## Calculated lattice parameter a and elastic constant C44 of crystals of space group P3m1 that contain bismuth

The table lists lattice parameter a and elastic constant C44 for 10 crystals of space group P3m1 that contain bismuth. All values were obtained from PET-OMAD-S calculations in UPET.

```
crystal      a (Å)  C44 (GPa)
Ga2InBiP2    4.134       22.7
Ga2InBiAs2   4.255       21.7
CaZn2BiAs    4.307        7.0
InBiTe       4.356        4.7
Ga2InBiSb2   4.465       18.6
CaMg2BiP     4.466       34.6
CaCd2BiAs    4.556       13.7
Ga2InBi3     4.561       13.4
GaInBi2      4.588       12.8
Ca2Mg4Bi3Sb  4.703       26.5
```

We find the smallest lattice parameter a for Ga2InBiP2, 4.134 Å, and the largest for Ca2Mg4Bi3Sb, 4.703 Å. We see no systematic dependence of lattice parameter a on elastic constant C44 here. Replacing one element by its heavier group neighbour raises lattice parameter a each time: Ga2InBiP2 4.134 Å, Ga2InBiAs2 4.255 Å, Ga2InBiSb2 4.465 Å.